Surface energy and mean nearest-neighbour distance in a set of films that contain lutetium

We consider 15 films that contain lutetium. Their surface energy and mean nearest-neighbour distance were calculated with UPET at the PET-OMat-S level and are listed below.

| crystal | crystal structure | film | surface energy (J/m²) | mean nearest-neighbour distance (Å) |
|---|---|---|---|---|
| LuRuS2(11-20) | R-3m | 3.9 Å | 0.7 | 2.423 |
| LuF3(10-10) | P-3m1 | 9.9 Å | 0.4 | 2.189 |
| Lu2Si2O7(110) | C2/m | 5.3 Å | 1.1 | 1.734 |
| LaLuO3(001) | Pnma | 8.7 Å | 1.1 | 2.206 |
| LuAu(110) | CsCl type | 9.8 Å | 0.9 | 2.917 |
| Lu2Pd2Pb(100) | P4/mbm | 7.7 Å | 1.0 | 2.870 |
| LaLuY2O6(010) | Cm | 5.5 Å | 1.3 | 2.155 |
| Lu2S3(0001) | R-3c | 6.0 Å | 0.9 | 2.513 |
| LuAuGe(11-20) | P6_3mc | 8.9 Å | 1.2 | 2.680 |
| LuSe(110) | rock salt | 8.0 Å | 0.6 | 2.794 |
| LuYMgAl(110) | F-43m | 5.1 Å | 1.0 | 3.047 |
| LuSi2(11-20) | P6/mmm | 6.1 Å | 0.7 | 2.564 |
| LuAl3(10-10) | P6_3/mmc | 10.5 Å | 1.1 | 2.829 |
| LuYN2(110) | P4/mmm | 4.7 Å | 1.0 | 2.236 |
| LuVO4(110) | I4_1/amd | 9.9 Å | 0.8 | 1.818 |

The highest surface energy is found for LaLuY2O6(010) and the lowest for LuF3(10-10). No clear connection between the surface energy and the mean nearest-neighbour distance can be seen among these crystals. A mean surface energy of 1.1 J/m² is found for the 3 crystals that contain yttrium, compared with 0.9 J/m² for the rest.